## Computed volume per atom, estimated Vickers hardness and band gap for a set of crystals of two elements

We report the volume per atom, estimated Vickers hardness and band gap of 10 crystals of two elements. Every value results from a calculation with PBE+D3 in GPAW 26.7.0. As is common for PBE+D3, the calculated band gaps tend to be smaller than the measured values.

```
crystal	structure	volume per atom (Å³)	estimated Vickers hardness (GPa)	band gap (eV)
SiC	zinc blende	10.46	28	1.4
SiC	P6_3mc	10.45	28	2.0
InN	zinc blende	15.74	8	0.0
GaP	R-3m	21.03	8	0.8
GaP	zinc blende	20.93	7	1.6
GaAs	wurtzite	23.49	6	0.3
AlAs	wurtzite	23.18	6	1.7
GaSb	wurtzite	29.30	4	0.0
AlSb	wurtzite	29.53	4	1.0
InSb	wurtzite	35.15	3	0.0
```

The estimated Vickers hardness and the volume per atom run in opposite directions: where the estimated Vickers hardness is higher, the volume per atom is usually smaller. One exception is GaP (R-3m): its estimated Vickers hardness is higher than that of GaP (zinc blende) (8 GPa against 7 GPa), yet its volume per atom is larger (21.03 Å³ against 20.93 Å³). Averaged over the 3 crystals that contain antimony, the estimated Vickers hardness is 4 GPa. The other crystals give a mean of 13 GPa.